### Worked example: the electron affinity, band gap and ionisation energy of single layers

Here we look at 7 single layers. Their electron affinity, band gap and ionisation energy, as listed below, are results of calculations with r2SCAN, performed in the unnamed plane-wave code. Before these calculations were made, the structures were relaxed with PBE+D3(BJ).

\begin{tabular}{lrrr}
\hline
crystal & electron affinity (eV) & band gap (eV) & ionisation energy (eV) \\
\hline
TiBr3 & 4.973 & 0.55 & 5.522 \\
HfSe2 & 5.473 & 1.20 & 6.676 \\
WMoS4 & 4.107 & 1.91 & 6.019 \\
ZrSe3 & 4.993 & 0.54 & 5.537 \\
MnS2 & 5.502 & 0.27 & 5.769 \\
Hf2Se3S & 5.054 & 0.88 & 5.934 \\
PtSe2 & 4.377 & 1.58 & 5.955 \\
\hline
\end{tabular}

The band gap ranges from 0.27 eV for MnS2 to 1.91 eV for WMoS4. When we compare ionisation energy and band gap, we find that the two tend to rise together: a higher ionisation energy mostly goes with a larger band gap. Not every crystal fits this picture. For MnS2 the ionisation energy is 5.769 eV, which is higher than the 5.522 eV of TiBr3, but for TiBr3 the band gap is 0.55 eV, and that of MnS2, 0.27 eV, is smaller. A similar ionisation energy does not imply a similar band gap, as Hf2Se3S (5.934 eV, 0.88 eV) and PtSe2 (5.955 eV, 1.58 eV) show.